# Calculated mean nearest-neighbour distance and effective electron mass of crystals of three elements

The following table brings together 11 crystals of three elements, with mean nearest-neighbour distance and effective electron mass for each, as calculated with SG4 in the program VASP 6.6.1.

```
crystal          structure  mean nearest-neighbour distance (Å)  electron mass (mₑ)
Ba2MgO3              P-3m1                                2.504                0.56
Bi2TeO6               Cmce                                2.071                0.45
Mg2GeO4              I-42d                                1.824                0.35
MgBeC         half-Heusler                                2.126                0.28
Al6AsN5               P31m                                1.935                0.26
Mg3BeC2              Pn-3m                                2.252                0.25
MgGeN2               I-42d                                1.921                0.23
Cd2GeO4              I-42d                                1.899                0.22
SrSnO3    cubic perovskite                                2.201                0.20
Al6As5N               P31m                                2.216                0.13
MgCd4Te5               R3m                                2.803                0.08
```

The mean nearest-neighbour distance and the effective electron mass show no clear connection in this table. Mg2GeO4 has the smallest mean nearest-neighbour distance in the table (1.824 Å), and MgCd4Te5 the largest (2.803 Å).